GPAW calculations at the SCAN level gave the minimum direct gaps of 11 crystals of three elements shown in the table. All structures used here had previously been relaxed with PBEsol. The mean atomic mass is not a result of the calculations. It follows directly from the chemical formula.

```json
[
  {"crystal": "HgAl2Se4", "structure": "I-4", "minimum direct gap (eV)": 1.927, "mean atomic mass (u)": 81.5},
  {"crystal": "SrBi2O6", "structure": "P-31m", "minimum direct gap (eV)": 1.957, "mean atomic mass (u)": 66.8},
  {"crystal": "LuTaO4", "structure": "Cmmm", "minimum direct gap (eV)": 3.167, "mean atomic mass (u)": 70.0},
  {"crystal": "LiGe2N3", "structure": "Cmc2_1", "minimum direct gap (eV)": 3.396, "mean atomic mass (u)": 32.4},
  {"crystal": "Zn2SeS", "structure": "R3m", "minimum direct gap (eV)": 2.014, "mean atomic mass (u)": 60.4},
  {"crystal": "SiPbS3", "structure": "R3c", "minimum direct gap (eV)": 1.617, "mean atomic mass (u)": 66.3},
  {"crystal": "LiInTe2", "structure": "P3m1", "minimum direct gap (eV)": 0.271, "mean atomic mass (u)": 94.2},
  {"crystal": "Ga2InAs3", "structure": "Imm2", "minimum direct gap (eV)": 0.373, "mean atomic mass (u)": 79.8},
  {"crystal": "LiSrH3", "structure": "cubic perovskite", "minimum direct gap (eV)": 3.445, "mean atomic mass (u)": 19.5},
  {"crystal": "NaAsF6", "structure": "R-3", "minimum direct gap (eV)": 6.156, "mean atomic mass (u)": 26.5},
  {"crystal": "Zr3Ti2O10", "structure": "C2/m", "minimum direct gap (eV)": 2.961, "mean atomic mass (u)": 35.3}
]
```

There is a tendency for the minimum direct gap to be smaller in crystals whose mean atomic mass is higher. One exception is LuTaO4. Its mean atomic mass is higher than that of Zn2SeS (70.0 u against 60.4 u), but its minimum direct gap, 3.167 eV, is larger than that of Zn2SeS, 2.014 eV. The minimum direct gap is largest for NaAsF6 (6.156 eV) and smallest for LiInTe2 (0.271 eV).